Crystals of space group I-4 compared by lattice parameter c and density

The table lists lattice parameter c and density for 12 crystals of space group I-4, calculated at the HISS level with the unnamed code.

\begin{tabular}{lrr}
\hline
crystal & c (Å) & density (g/cm³) \\
\hline
CdCuAgGeTe4 & 12.28 & 5.97 \\
MgBePb2As4 & 11.96 & 6.07 \\
ZnCu2PbSe4 & 11.49 & 6.26 \\
Cu2ZnSnSe4 & 11.36 & 5.62 \\
MgCuAgSiSe4 & 11.36 & 4.77 \\
MgBeGe2As4 & 11.11 & 4.54 \\
ZnCuAgSnS4 & 11.03 & 4.69 \\
LiGa2AgSe4 & 10.85 & 4.95 \\
ZnAg2SnS4 & 10.84 & 4.77 \\
MgBeSi2As4 & 10.83 & 3.87 \\
Cu2ZnSnS4 & 10.82 & 4.57 \\
AlCu2BS4 & 9.77 & 3.75 \\
\hline
\end{tabular}

A larger lattice parameter c tends to go with a higher density. Counter to this, the density of MgBeGe2As4 (4.54 g/cm³) is lower than that of ZnAg2SnS4 (4.77 g/cm³), although MgBeGe2As4 has the larger lattice parameter c (11.11 Å against 10.84 Å). The density is highest for ZnCu2PbSe4, at 6.26 g/cm³, and lowest for AlCu2BS4, at 3.75 g/cm³.